Maximum atomic spin moment and maximum gap near the Fermi level for a set of point defects in crystals that contain gallium

Calculated values of maximum atomic spin moment and maximum gap near the Fermi level are reported here for 10 point defects in crystals that contain gallium. All calculations used LDA as implemented in SIESTA 5.4.2. The geometries were taken from a previous relaxation with PBEsol.

```
crystal    crystal structure                                                                   defect  max. spin moment of an atom (μB)  max. gap near the Fermi level (eV)
ZnGa2O4               spinel                                      Zn-on-Ga antisite, cell of 28 atoms                             0.112                               2.134
GaN                 wurtzite                                         N interstitial, cell of 37 atoms                             0.451                               0.529
Ga2CdSe4                 I-4      Cd vacancy, +3% biaxial strain in the (001) plane, cell of 34 atoms                             0.005                               1.271
Al2GaN3                   Cm                               Al vacancy (site 4 of 4), cell of 35 atoms                             0.624                               2.712
Ga2CdO4               spinel                                             Ga vacancy, cell of 27 atoms                             0.406                               1.372
ScAl2GaO6                 R3                                         H interstitial, cell of 41 atoms                             0.289                               3.585
GaSe                       –                               Ga-on-Se antisite, sheet, cell of 32 atoms                             0.306                               0.911
GaInO3                   R32                                                                 12.5% Zn                             0.093                               1.585
AlGaCu2O4               C2/m  Al vacancy, +2.4% biaxial strain in the (10-10) plane, cell of 31 atoms                             0.342                               0.834
InGaZnO4                 R3m                                             Ga vacancy, cell of 27 atoms                             0.478                               1.442
```

The maximum atomic spin moment ranges from 0.005 μB for the Cd vacancy in Ga2CdSe4 to 0.624 μB for the Al vacancy in Al2GaN3. Within this set, maximum atomic spin moment does not follow maximum gap near the Fermi level in any clear way.